**Computed elastic constant C11, lattice parameter a and formation energy for a set of crystals of space group P3m1 that contain nitrogen**

This table summarises the elastic constant C11, lattice parameter a and formation energy of 7 crystals of space group P3m1 that contain nitrogen. Each value comes from a PET-MAD-S 1.6 calculation run in UPET.

```
crystal,C11 (GPa),a (Å),formation energy (eV/atom)
Ga2InB3N6,274.5,2.940,-0.349
Ti3TaAl2N2,282.1,2.991,-1.175
Hf3Mo3C2N4,421.6,3.037,-0.774
GaAlN2,368.7,3.143,-1.158
HgGeN2,169.4,3.266,0.594
Ga3SbAsN,71.8,3.854,-0.048
AlInSbN,103.7,3.913,-0.107
```

Of the crystals listed, HgGeN2 has the highest formation energy (0.594 eV/atom) and Ti3TaAl2N2 the lowest (-1.175 eV/atom). Crystals with a higher elastic constant C11 generally have a lower formation energy, although the trend is not without exceptions.

For Hf3Mo3C2N4 and Ti3TaAl2N2 the pattern is reversed: Hf3Mo3C2N4 has the higher elastic constant C11 (421.6 GPa vs 282.1 GPa) but the higher formation energy (-0.774 eV/atom vs -1.175 eV/atom). For the 3 entries that contain aluminium, the mean formation energy comes to -0.813 eV/atom. For all other entries it is -0.144 eV/atom.